## Table of band gap and volume per atom for crystals that contain selenium

Listed below are the calculated band gap and volume per atom of 8 crystals that contain selenium. The calculations were done with optB88-vdW in VASP. The column with the mean atomic mass contains no calculated values. These follow from the formula of each crystal.

\begin{tabular}{lrrrr}
\hline
crystal & structure & band gap (eV) & mean atomic mass (u) & volume per atom (Å³) \\
\hline
BSe & R-3m & 1.856 & 44.9 & 16.6 \\
ScCuSeO & Pmm2 & 0.230 & 50.9 & 16.2 \\
ZrSe2 & P2\_1/c & 0.391 & 83.1 & 23.7 \\
SrSe & rock salt & 2.215 & 83.3 & 30.7 \\
Ga2TeSe & P-3m1 & 0.264 & 86.5 & 28.4 \\
AlWSe4 & Cmmm & 0.000 & 87.8 & 22.8 \\
InSe & rock salt & 0.000 & 96.9 & 26.0 \\
PtSe2 & Pnnm & 0.000 & 117.7 & 21.6 \\
\hline
\end{tabular}

In most cases, a higher mean atomic mass goes together with a smaller band gap. The trend does not hold for SrSe and ScCuSeO. Although SrSe has the higher mean atomic mass of the two (83.3 u against 50.9 u), its band gap is larger than that of ScCuSeO (2.215 eV against 0.230 eV). Although the mean atomic mass of ZrSe2 (83.1 u) is close to that of SrSe (83.3 u), the two differ clearly in band gap, with 0.391 eV and 2.215 eV.